### Results for films that contain nickel: surface energy, work function and maximum atomic spin moment

For 7 films that contain nickel, the surface energy, work function and maximum atomic spin moment were calculated in VASP at the PBE level and are listed in the table.

| crystal | crystal structure | film | surface energy (J/m²) | work function (eV) | max. spin moment of an atom (μB) |
|---|---|---|---|---|---|
| MnNi2Si(110) | Heusler | 8.1 Å | 1.50 | 4.59 | 3.791 |
| FeNi2Pt(110) | Pmmm | 8.5 Å | 1.70 | 5.09 | 3.039 |
| Fe4CoNi2(0001) | R-3m | 5.7 Å | 2.08 | 3.75 | 3.037 |
| FeNi2(110) | I4/mmm | 7.1 Å | 2.27 | 4.61 | 3.006 |
| Fe4Ni(001) | I4/mmm | 21.3 Å | 2.42 | 3.87 | 2.855 |
| FeNiB2(010) | Amm2 | 8.8 Å | 2.86 | 4.63 | 2.036 |
| NiAg(11-20) | WC type | 6.8 Å | 1.03 | 4.33 | 0.613 |

Of all entries, FeNi2Pt(110) reaches the largest work function with 5.09 eV, while Fe4CoNi2(0001) stays at 3.75 eV, the smallest value listed. We see no clear link between the work function and the maximum atomic spin moment among these crystals. MnNi2Si(110) and FeNiB2(010) have nearly the same work function (4.59 eV and 4.63 eV) but clearly different maximum atomic spin moments (3.791 μB and 2.036 μB).